For each of 10 crystals that contain rhodium, the elastic constant C13, longitudinal speed of sound and elastic constant C11 were calculated with PBEsol in the unnamed plane-wave code and entered in the table below.

```json
[
  {"crystal": "LiRhO2 (R-3m)", "C13 (GPa)": 75.09, "longitudinal speed of sound (km/s)": 5.59, "C11 (GPa)": 259.09},
  {"crystal": "AlCu6Rh (P-6m2)", "C13 (GPa)": 107.37, "longitudinal speed of sound (km/s)": 5.34, "C11 (GPa)": 260.09},
  {"crystal": "Al5RhW2 (P4/mmm)", "C13 (GPa)": 116.34, "longitudinal speed of sound (km/s)": 5.67, "C11 (GPa)": 242.91},
  {"crystal": "TiTaAlRh (P4mm)", "C13 (GPa)": 119.59, "longitudinal speed of sound (km/s)": 5.44, "C11 (GPa)": 339.36},
  {"crystal": "TaAl5Rh4 (P4/mmm)", "C13 (GPa)": 148.65, "longitudinal speed of sound (km/s)": 6.21, "C11 (GPa)": 348.88},
  {"crystal": "Ni2Rh7 (P-31m)", "C13 (GPa)": 153.19, "longitudinal speed of sound (km/s)": 6.27, "C11 (GPa)": 498.08},
  {"crystal": "Al3CoNiRh (P4mm)", "C13 (GPa)": 153.75, "longitudinal speed of sound (km/s)": 6.77, "C11 (GPa)": 274.80},
  {"crystal": "CuRh3 (P-6m2)", "C13 (GPa)": 161.52, "longitudinal speed of sound (km/s)": 5.79, "C11 (GPa)": 441.51},
  {"crystal": "TiCo3Rh3Mo (P4mm)", "C13 (GPa)": 197.75, "longitudinal speed of sound (km/s)": 6.75, "C11 (GPa)": 422.02},
  {"crystal": "CoCuRhMo (I-4m2)", "C13 (GPa)": 202.12, "longitudinal speed of sound (km/s)": 6.00, "C11 (GPa)": 346.98}
]
```

On the whole, the longitudinal speed of sound is higher where the elastic constant C13 is higher. CoCuRhMo and Al3CoNiRh do not fit the pattern. With 202.12 GPa, CoCuRhMo has a higher elastic constant C13 than Al3CoNiRh with 153.75 GPa, yet the longitudinal speed of sound of CoCuRhMo (6.00 km/s) is lower than that of Al3CoNiRh (6.77 km/s).